Collected below are 6 crystals that contain strontium and their minimum optical phonon frequency, band gap, bulk modulus and maximum zone-centre phonon frequency without LO shift, each value the result of an LDA calculation in SIESTA.

| crystal | min. optical phonon at Γ (cm⁻¹) | band gap (eV) | bulk modulus (GPa) | max. phonon at Γ, no LO shift (cm⁻¹) |
|---|---|---|---|---|
| Sr2AsF (P4/mmm) | -26 | 0.0 | 53 | 257 |
| SrTiO3 (I4/mcm) | 40 | 1.9 | 198 | 855 |
| SrCaSbI (Pmmm) | 42 | 0.0 | 36 | 176 |
| BaSrW2O8 (I-4) | 58 | 4.3 | 78 | 935 |
| BaSrH4 (P4/mmm) | 95 | 0.3 | 37 | 980 |
| SrSi2 (R-3m) | 96 | 0.0 | 64 | 442 |

By and large, the larger the band gap, the higher the maximum zone-centre phonon frequency without LO shift. SrTiO3 and BaSrH4 go against this tendency. SrTiO3 has the larger band gap (1.9 eV against 0.3 eV), yet its maximum zone-centre phonon frequency without LO shift is lower than that of BaSrH4: 855 cm⁻¹ compared with 980 cm⁻¹.

Band gaps calculated with LDA usually come out smaller than measured ones. Where a frequency in this table carries a minus sign, it stands for an imaginary frequency. That is the signal that this arrangement of atoms is not a stable one.